# Sheets that contain selenium and their calculated interlayer binding energy, mean nearest-neighbour distance, layer spacing and band gap

Calculations with PBE+D3(BJ) in GPAW supply the interlayer binding energy, mean nearest-neighbour distance, layer spacing and band gap of 9 sheets that contain selenium, and these values make up the table below.

```json
[
  {"crystal": "SbAsTeSe2", "form": "turned 180°, Se over Se", "binding energy of the two layers (J/m²)": 0.237, "mean nearest-neighbour distance (Å)": 2.77, "layer spacing (Å)": 10.441, "band gap (eV)": 0.46},
  {"crystal": "BiSbSe3", "form": "turned 180°, Se over Sb", "binding energy of the two layers (J/m²)": 0.382, "mean nearest-neighbour distance (Å)": 2.86, "layer spacing (Å)": 9.622, "band gap (eV)": 0.40},
  {"crystal": "InSe", "form": "turned 180°, Se over a hollow", "binding energy of the two layers (J/m²)": 0.305, "mean nearest-neighbour distance (Å)": 2.66, "layer spacing (Å)": 8.254, "band gap (eV)": 1.03},
  {"crystal": "ZrTeSe", "form": "turned 180°, Se over Se", "binding energy of the two layers (J/m²)": 0.413, "mean nearest-neighbour distance (Å)": 2.75, "layer spacing (Å)": 6.511, "band gap (eV)": 0.00},
  {"crystal": "VTeSe", "form": "parallel, Se over a hollow", "binding energy of the two layers (J/m²)": 0.572, "mean nearest-neighbour distance (Å)": 2.55, "layer spacing (Å)": 6.420, "band gap (eV)": 0.00},
  {"crystal": "WSeS", "form": "parallel, S over W", "binding energy of the two layers (J/m²)": 0.553, "mean nearest-neighbour distance (Å)": 2.45, "layer spacing (Å)": 6.212, "band gap (eV)": 1.06},
  {"crystal": "TaSe2", "form": "turned 180°, Se over a hollow", "binding energy of the two layers (J/m²)": 0.580, "mean nearest-neighbour distance (Å)": 2.60, "layer spacing (Å)": 6.202, "band gap (eV)": 0.00},
  {"crystal": "TiSe2", "form": "turned 180°, Se over a deeper Se", "binding energy of the two layers (J/m²)": 0.488, "mean nearest-neighbour distance (Å)": 2.55, "layer spacing (Å)": 6.087, "band gap (eV)": 0.00},
  {"crystal": "NbSeS", "form": "turned 180°, Se over a hollow", "binding energy of the two layers (J/m²)": 0.595, "mean nearest-neighbour distance (Å)": 2.51, "layer spacing (Å)": 5.970, "band gap (eV)": 0.00}
]
```

A general tendency may be observed here: the higher the interlayer binding energy, the smaller, as a rule, the layer spacing. The tendency does not hold in every case. Compare VTeSe and TiSe2: the former has the higher interlayer binding energy (0.572 J/m² against 0.488 J/m²), but its layer spacing is larger (6.420 Å against 6.087 Å). The interlayer binding energy is highest for NbSeS, which reaches 0.595 J/m², and lowest for SbAsTeSe2, which has 0.237 J/m².